Listed below are the distance to the site's neighbours and change in volume per atom of 6 arsenic-doped crystals that contain tellurium. None of the values is taken from experiment: each was calculated with PBE, with the unnamed plane-wave code used for the runs.

```
crystal,crystal structure,defect,mean distance to neighbours (Å),change in volume (%)
B2Te5,I4/m,"As-doped, cell of 28 atoms",2.936,-2.402
Sn3PbTe4,Pm-3m,"As-doped, cell of 32 atoms",3.011,-2.228
GeSnSb2Te5,Cm,"As-doped, cell of 36 atoms",2.848,-0.995
CdCu2GeTe4,C2,"As-doped, +0.75% biaxial strain in the (110) plane, cell of 40 atoms",2.485,-0.837
CdHgTeSe,R3m,"As-doped, cell of 28 atoms",2.615,-0.574
K5Te3,I4/m,"As-doped, cell of 32 atoms",3.794,-0.344
```

The change in volume per atom ranges from -2.402 % for As-doped B2Te5 to -0.344 % for As-doped K5Te3. The distance to the site's neighbours and the change in volume per atom appear to vary independently of each other in this set.